Calculated band gap and volume per atom for crystals of space group Cc

This table gives calculated band gap and volume per atom of 8 crystals of space group Cc. The calculations were done with PBEsol in VASP. The mean atomic mass is not a calculated result. It follows from the chemical formula. As is usual for PBEsol, the calculated band gaps are likely smaller than measured ones.

```
crystal	band gap (eV)	mean atomic mass (u)	volume per atom (Å³)
Cu2GeTe3	0.000	97.1	26.24
Nb3AsP2	0.000	69.3	16.06
Si5GeP8	0.531	32.9	20.12
CdSiAsP	1.091	61.6	22.31
BaSeO	1.485	77.4	24.49
Zr2N2O	1.986	45.3	12.70
AsNO	2.349	35.0	15.15
ZrSi3Ge2N8	2.907	30.9	12.17
```

For most crystals, the higher the mean atomic mass, the larger the volume per atom. The trend does not always hold. Zr2N2O has a higher mean atomic mass than Si5GeP8 (45.3 u against 32.9 u), yet its volume per atom is smaller: 12.70 Å³ compared with 20.12 Å³. Splitting the table by whether the crystals contain nitrogen gives a mean volume per atom of 13.34 Å³ for those 3 and 21.84 Å³ for the others. Cu2GeTe3 and ZrSi3Ge2N8 mark the two ends of the range in volume per atom, with 26.24 Å³ and 12.17 Å³.